This table covers 10 crystals of space group P-4m2 that contain phosphorus. The lattice parameter a and bulk modulus shown for each were computed with PET-OMat-S, and the runs were done in UPET.

| crystal | a (Å) | bulk modulus (GPa) |
|---|---|---|
| Ga2PN | 3.5672 | 106 |
| InBP2 | 3.5867 | 93 |
| Ni2PCl | 3.0798 | 78 |
| Al3AsP2 | 3.9461 | 77 |
| Co2PCl | 2.9136 | 77 |
| GaInP2 | 4.0422 | 67 |
| InAuP2 | 4.4337 | 62 |
| Li2HfCoP2 | 3.8463 | 61 |
| In4SbP2N | 4.1349 | 59 |
| In3AsP2 | 4.2675 | 54 |

In this table, Ga2PN has the highest bulk modulus, at 106 GPa, and In3AsP2 the lowest, at 54 GPa. The bulk modulus and the lattice parameter a tend to move in opposite directions, so a higher bulk modulus usually comes with a smaller lattice parameter a. One exception is InBP2, with a bulk modulus of 93 GPa and a lattice parameter a of 3.5867 Å, compared with Co2PCl, with a bulk modulus of 77 GPa and a lattice parameter a of 2.9136 Å. Its bulk modulus is higher, but its lattice parameter a is larger. A second exception is GaInP2 against Li2HfCoP2: GaInP2 has the higher bulk modulus (67 GPa against 61 GPa), yet its lattice parameter a of 4.0422 Å is larger than the 3.8463 Å of Li2HfCoP2. For Ni2PCl and Al3AsP2, the bulk modulus hardly differs (78 GPa against 77 GPa), whereas the lattice parameter a does (3.0798 Å against 3.9461 Å).